### Calculated work function, density of states near the Fermi level and surface energy of films with (100) faces

The table lists the work function, density of states near the Fermi level and surface energy of 9 films with (100) faces, calculated with r2SCAN+SOC in the unnamed plane-wave code.

| crystal | crystal structure | film | work function (eV) | DOS within 0.2 eV of the Fermi level (states/eV per atom) | surface energy (J/m²) |
|---|---|---|---|---|---|
| ZnGaCuIr(100) | I-4m2 | 9.5 Å | 4.534 | 0.332 | 1.6 |
| YCu2Si2(100) | I4/mmm | 3.9 Å | 4.024 | 0.334 | 1.7 |
| Hf2In5(100) | P4/mbm | 10.2 Å | 3.841 | 0.655 | 1.2 |
| BaAg2Ge2(100) | I4/mmm | 4.6 Å | 3.341 | 0.674 | 0.8 |
| RuSn2(100) | I4/mcm | 12.7 Å | 4.386 | 0.690 | 1.1 |
| Ta4W(100) | I4/m | 7.3 Å | 4.064 | 0.934 | 3.2 |
| LaMg2Zn2(100) | I4/mmm | 4.3 Å | 3.390 | 0.985 | 1.0 |
| VRh8(100) | I4/mmm | 8.0 Å | 4.396 | 1.139 | 2.6 |
| YScSb(100) | P4/nmm | 6.4 Å | 3.508 | 1.269 | 1.2 |

The data give no sign of a clear connection between work function and density of states near the Fermi level. YCu2Si2(100) and Ta4W(100) have nearly the same work function, 4.024 eV and 4.064 eV, but clearly different density of states near the Fermi level: 0.334 states/eV per atom against 0.934 states/eV per atom.